For this table we calculated the lattice parameter a, minimum direct gap and formation energy of 11 crystals of space group P4/nmm that contain fluorine, using LDA as implemented in VASP 6.6.1.

\begin{tabular}{lrrr}
\hline
crystal & a (Å) & minimum direct gap (eV) & formation energy (eV/atom) \\
\hline
SrClF & 4.0266 & 5.5 & -3.541 \\
CaClF & 3.7877 & 5.3 & -3.483 \\
BaClF & 4.3103 & 5.1 & -3.505 \\
PbClF & 4.0165 & 3.2 & -1.993 \\
BaLiTeF & 4.4138 & 2.5 & -2.467 \\
BaAgTeF & 4.4469 & 1.6 & -2.087 \\
BaCdPF & 4.2529 & 1.0 & -1.965 \\
BaCdAsF & 4.3328 & 0.8 & -1.990 \\
BaCuTeF & 4.3204 & 0.8 & -2.050 \\
BaAuTeF & 4.4912 & 0.6 & -1.998 \\
BaCdSbF & 4.5186 & 0.1 & -1.931 \\
\hline
\end{tabular}

Of all entries, CaClF has the smallest lattice parameter a and BaCdSbF the largest, at 3.7877 Å and 4.5186 Å respectively. Looking at minimum direct gap and lattice parameter a side by side, most crystals with a larger minimum direct gap show a smaller lattice parameter a. One exception is BaAgTeF. Its minimum direct gap is larger than that of BaCuTeF (1.6 eV against 0.8 eV), yet its lattice parameter a is larger (4.4469 Å against 4.3204 Å). The mean lattice parameter a is 4.3859 Å for the 8 crystals that contain barium and 3.9436 Å for all the others.